This entry holds the elastic constant C11 and Debye temperature of 12 crystals of two elements, as calculated with PET-OMat-S in UPET 0.3.1.

| crystal | structure | C11 (GPa) | elastic Debye temperature (K) |
|---|---|---|---|
| HgSe | P3_221 | 20.2 | 110.50 |
| InBi | zinc blende | 36.1 | 116.11 |
| GeSe | R3m | 80.7 | 231.51 |
| YBi | rock salt | 119.5 | 192.36 |
| HfAu3 | R-3m | 160.3 | 160.17 |
| Cu3Au | Cu3Au type | 173.1 | 262.68 |
| YSe | rock salt | 179.3 | 200.00 |
| Au4W | I4/m | 187.8 | 127.32 |
| Fe4Pd | I4/mmm | 212.5 | 336.90 |
| MnNi2 | I4/mmm | 212.6 | 401.82 |
| Nb3Ge | Pm-3n | 256.0 | 352.00 |
| Ni3Pd | P-6m2 | 289.3 | 371.99 |

In most pairs of crystals, the one with the higher elastic constant C11 also has the higher Debye temperature. Au4W and GeSe go against this tendency. Au4W has the higher elastic constant C11 (187.8 GPa against 80.7 GPa), yet its Debye temperature is lower (127.32 K against 231.51 K).